Point defects in crystals that contain germanium, calculated density of states near the Fermi level, change in volume per atom and distance to the site's neighbours

In the table below, 6 point defects in crystals that contain germanium are listed together with their density of states near the Fermi level, change in volume per atom and distance to the site's neighbours, which were calculated with GFN1-xTB using tblite.

```
crystal	crystal structure	defect	DOS within 0.4 eV of the Fermi level (states/eV per atom)	change in volume (%)	mean distance to neighbours (Å)
Ge5C	P-62m	25% As	0.2	5.965	2.003
Si5Ge2SnC2	R3m	25% B	0.2	1.532	2.135
Si4GeSnC4	P3m1	B-doped, cell of 30 atoms	0.0	1.133	2.040
Ge	I4_1/amd	6.25% As, +0.5% biaxial strain in the (001) plane	0.2	0.364	2.572
Ge6SnC	P3m1	Sb-doped, cell of 32 atoms	0.2	-0.366	2.449
Si5Ge3SnC3	P3m1	P-doped, cell of 36 atoms	0.1	-1.534	2.298
```

Of the crystals listed, Ge with 6.25% As has the largest distance to the site's neighbours, at 2.572 Å, and Ge5C with 25% As the smallest, at 2.003 Å. A larger change in volume per atom tends to go with a smaller distance to the site's neighbours in this table. This does not hold for Ge with 6.25% As and P-doped Si5Ge3SnC3. The change in volume per atom of Ge with 6.25% As is larger (0.364 % against −1.534 %), but its distance to the site's neighbours is larger (2.572 Å against 2.298 Å).